Distance to the site's neighbours and change in volume per atom of point defects in crystals that contain carbon

The distance to the site's neighbours and change in volume per atom shown for these 10 point defects in crystals that contain carbon are calculated values, obtained with PBEsol in VASP 6.6.1.

| crystal | crystal structure | defect | mean distance to neighbours (Å) | change in volume (%) |
|---|---|---|---|---|
| LuNi2B2C | I4/mmm | 10% N | 1.3329 | -0.3 |
| Si4GeC3 | Pmm2 | 16.7% N | 1.9821 | 0.3 |
| ZrC | P6_3mc | Al-doped, cell of 36 atoms | 2.0892 | -1.2 |
| Sc6AlInC2 | P4/mmm | W-doped, cell of 30 atoms | 2.1099 | -2.0 |
| HfTi3C2N2 | P4/mmm | Mo-doped, cell of 32 atoms | 2.2041 | 0.0 |
| Hf4CN3 | Cmmm | 8.33% B | 2.2782 | 1.2 |
| Hf2TaNbC4 | P2/m | 25% B | 2.2937 | 2.3 |
| Ti4WC5 | R-3m | 6.67% P | 2.3157 | 3.0 |
| TaNbCN | P3m1 | 25% Se | 2.4250 | 7.9 |
| Ti2Ta2NbC5 | R3m | 20% P | 2.5943 | 9.0 |

At the top stands Ti2Ta2NbC5 with 20% P, whose change in volume per atom of 9.0 % is the largest in the table. At the other end lies W-doped Sc6AlInC2, at -2.0 %. A larger change in volume per atom generally goes with a larger distance to the site's neighbours here, although individual crystals may not follow it. LuNi2B2C with 10% N and W-doped Sc6AlInC2 do not fit the pattern. The change in volume per atom of LuNi2B2C with 10% N, -0.3 %, is larger than that of W-doped Sc6AlInC2, -2.0 %, but its distance to the site's neighbours is smaller: 1.3329 Å versus 2.1099 Å. The 3 crystals that contain niobium have a mean change in volume per atom of 6.4 %, against 0.1 % for the rest.